### Calculation record: density, volume per atom and formation energy of crystals that contain aluminium

The following table holds the density, volume per atom and formation energy of 16 crystals that contain aluminium. The values come from calculations in VASP 6.6.1 with r2SCAN. Unlike the other columns, the mean atomic mass comes directly from the formula.

| crystal | structure | density (g/cm³) | volume per atom (Å³) | formation energy (eV/atom) | mean atomic mass (u) |
|---|---|---|---|---|---|
| LiAlGe | P4/nmm | 3.252 | 18.1 | -0.288 | 35.52 |
| Al4RuOs | P2_1/c | 7.958 | 13.9 | -0.605 | 66.54 |
| Al2HgC2 | P-3m1 | 7.014 | 13.2 | 0.402 | 55.72 |
| AlNiCu2Ag | Pm | 8.061 | 13.2 | 0.096 | 64.13 |
| Li2AlGaSe4 | I-4 | 3.814 | 23.2 | -1.172 | 53.31 |
| NaHf2AlO6 | P4/mmm | 6.489 | 12.9 | -2.658 | 50.29 |
| Al7InP8 | P-3m1 | 3.443 | 16.6 | -0.349 | 34.47 |
| AlIn7Sb7As | Pm | 5.430 | 33.6 | -0.249 | 109.87 |
| Al4AsP3 | Pm-3m | 3.455 | 16.6 | -0.334 | 34.47 |
| AlGaFe2Co4 | P4/mmm | 8.127 | 11.3 | -0.350 | 55.52 |
| Al3As2P | Imm2 | 3.288 | 22.0 | -0.667 | 43.63 |
| Al4CoCuPt2 | Cmmm | 9.690 | 13.3 | -0.699 | 77.57 |
| AlIn2As2N | I-4m2 | 5.341 | 21.8 | -0.243 | 70.08 |
| Sr2NbAlO6 | Fm-3m | 5.497 | 11.8 | -3.349 | 39.11 |
| Al4Pt | Ccce | 5.752 | 17.5 | -0.396 | 60.60 |
| HfTi3AlN3 | P-6m2 | 6.814 | 11.9 | -1.646 | 48.89 |

Crystals with a higher density tend to have a smaller volume per atom. Compared with Sr2NbAlO6, Al4RuOs has a higher density (7.958 g/cm³ against 5.497 g/cm³) but a volume per atom that is larger (13.9 Å³ against 11.8 Å³). This pair runs against the tendency. Al4RuOs has the larger volume per atom, yet it is denser than Sr2NbAlO6. Its atoms are heavier on average, 66.54 u against 39.11 u. Since density is mean atomic mass divided by volume per atom, this accounts for the difference. Splitting the table gives 3 crystals that contain phosphorus, with a mean density of 3.395 g/cm³. The other crystals average 6.403 g/cm³.